# Crystals that contain nitrogen: computed densities of states near the Fermi level

Listed below are the densities of states near the Fermi level of 10 crystals that contain nitrogen. The values were calculated with Quantum ESPRESSO at the rev-vdW-DF2 level. Mean atomic masses were obtained from the formulae rather than from the calculations.

| crystal | structure | mean atomic mass (u) | DOS within 0.2 eV of the Fermi level (states/eV per atom) |
|---|---|---|---|
| GaB2PN2 | P3m1 | 25 | 0.13 |
| InPN2 | Pmmn | 43 | 0.13 |
| GaB3As2N2 | P3m1 | 35 | 0.21 |
| Ag4NCl | P-6m2 | 80 | 0.24 |
| B3Sb2N5 | Fmm2 | 35 | 0.28 |
| BrN2O | R-3m | 31 | 0.54 |
| GaInB2N4 | P3m1 | 33 | 0.56 |
| N2ClO | R-3m | 20 | 0.59 |
| HgSnPN | P-6m2 | 91 | 0.72 |
| HgSiPN | P-6m2 | 68 | 0.90 |

A clear connection between mean atomic mass and density of states near the Fermi level cannot be established from these data.